## Computed formation energies: crystals that contain silver

We calculated the formation energies for 11 crystals that contain silver and collected the results in the table below. The method was PBEsol, and the program was VASP 6.6.1. The column with the mean atomic mass was taken from the formulas, not from the calculations.

| crystal | mean atomic mass (u) | formation energy (eV/atom) |
|---|---|---|
| KAg3 (Cu3Au type) | 90.68 | 0.3504 |
| AgBi2 (Cmcm) | 175.28 | 0.0766 |
| AgAuSb (P4/nmm) | 142.20 | 0.0120 |
| Ag3Au (Fm-3m) | 130.15 | -0.0063 |
| ZrAg (Cmcm) | 99.55 | -0.0445 |
| SrMgInAg (I4/mmm) | 83.65 | -0.2040 |
| MgSc2AlAg4 (P4/nmm) | 71.58 | -0.3320 |
| LiTa2AgSe6 (R3) | 95.05 | -0.5661 |
| Li2Ga4CuAgS8 (Amm2) | 45.04 | -0.7822 |
| InAgO2 (R-3m) | 63.67 | -1.1068 |
| NaAgCl2 (P4/nmm) | 50.44 | -1.1244 |

The mean atomic mass and the formation energy tended to move together. Crystals whose mean atomic mass was higher mostly had a formation energy that was higher. The trend did not hold for every pair. Ag3Au had the higher mean atomic mass (130.15 u against 90.68 u), yet its formation energy (-0.0063 eV/atom) was lower than that of KAg3 (0.3504 eV/atom).

LiTa2AgSe6 was also an exception: its mean atomic mass was higher than that of SrMgInAg (95.05 u against 83.65 u), yet its formation energy was lower (-0.5661 eV/atom against -0.2040 eV/atom). The highest formation energy in the table belonged to KAg3, with 0.3504 eV/atom, and the lowest to NaAgCl2, with -1.1244 eV/atom.